Table of change in volume per atom and maximum atomic spin moment for point defects in crystals that contain manganese

We calculated the change in volume per atom and maximum atomic spin moment of 19 point defects in crystals that contain manganese with PBE in Quantum ESPRESSO. The table collects the results.

| crystal | crystal structure | defect | change in volume (%) | max. spin moment of an atom (μB) |
|---|---|---|---|---|
| LaMnSi | P4/nmm | 25% In | 4.1 | 2.054 |
| MnO2 | P4_2nm | Pb-doped, cell of 36 atoms | 4.4 | 2.317 |
| Mn2P | P-62m | 16.7% B | -3.0 | 2.458 |
| LiMnCoO4 | Imma | V-doped, cell of 28 atoms | 0.3 | 2.539 |
| Mn2FeCo | P4mm | 25% Ni | 0.4 | 2.668 |
| MnIr | P4/mmm | Ti-doped, cell of 32 atoms | 1.1 | 2.732 |
| Na5MnO4 | Pmn2_1 | 6.25% N | 0.5 | 2.783 |
| MnNiGe | P6_3/mmc | 25% Al, −2% biaxial strain in the (0001) plane | 0.1 | 2.923 |
| Mn2Co3Ni3 | P-4m2 | 16.7% Zn | 1.9 | 3.010 |
| MnCrSb2 | P-3m1 | 25% V | 0.7 | 3.214 |
| MnNi3 | Cu3Au type | Co-doped, cell of 32 atoms | 0.0 | 3.292 |
| MnZn | CsCl type | Au-doped, cell of 32 atoms | 1.2 | 3.359 |
| NbMnO4 | Cmmm | Hf-doped, cell of 24 atoms | 1.2 | 3.466 |
| CaMnBiAs | I4/mmm | Fe-doped, +3% biaxial strain in the (001) plane, cell of 40 atoms | -0.4 | 3.579 |
| MnZn5O6 | P3m1 | 20% Ga | 2.4 | 3.938 |
| MnZnS2 | P3m1 | 25% Cu | -3.7 | 4.016 |
| MnSe | NiAs type | Au-doped, cell of 36 atoms | 0.9 | 4.063 |
| MnZnSe2 | R3m | 12.5% Cr | -1.9 | 4.212 |
| K2MnTe2 | Ibam | Bi-doped, cell of 30 atoms | 3.7 | 4.243 |

The change in volume per atom and the maximum atomic spin moment show no clear relation in this table. Pb-doped MnO2 has the largest change in volume per atom in the table (4.4 %), and MnZnS2 with 25% Cu has the smallest change in volume per atom (-3.7 %).